## Surface energy and mean nearest-neighbour distance of films that contain cobalt

Surface energy and mean nearest-neighbour distance of 16 films that contain cobalt, from EAM calculations in LAMMPS 22 Jul 2025.

```
crystal        crystal structure    film  surface energy (J/m²)  mean nearest-neighbour distance (Å)
AlCo(110)              CsCl type  12.1 Å                    2.8                               2.4038
CoPt(10-10)                 R-3m   5.4 Å                    2.6                               2.5325
Al5CoNi4(110)               P4/m  18.3 Å                    2.5                               2.4402
CoCuPt2(110)                Pmmm   8.6 Å                    2.4                               2.5609
Ta2Co(101)                I4/mcm   3.8 Å                    2.3                               2.6047
FeCoNi(11-20)               P3m1   3.7 Å                    2.1                               2.4448
CoNiPd(11-20)               P3m1   5.2 Å                    1.9                               2.4871
Al3Co(11-20)                R-3m   8.4 Å                    1.8                               2.4935
CoCu4(100)                  C2/m   3.7 Å                    1.8                               2.4673
CoNi2(0001)                P-3m1  12.0 Å                    1.8                               2.4936
Co3W(0001)              P6_3/mmc   4.1 Å                    1.8                               2.4599
FeCo2(001)                  Cmcm  10.2 Å                    1.8                               2.4832
FeCo(010)                   Cmmm  10.0 Å                    1.8                               2.4349
Fe2CoPd(110)              P4/mmm   3.9 Å                    1.8                               2.4612
Fe2Co(010)                  Fmmm   7.9 Å                    1.7                               2.4394
CoCuAg2(110)                P4mm   5.8 Å                    1.2                               2.5443
```

AlCo(110) tops the table in surface energy with 2.8 J/m², and CoCuAg2(110) comes last with 1.2 J/m². Mean nearest-neighbour distance and surface energy show no clear relation in this table. The mean nearest-neighbour distance of Al5CoNi4(110) (2.4402 Å) is close to that of FeCo(010) (2.4349 Å), while their surface energy differs clearly, 2.5 J/m² against 1.8 J/m².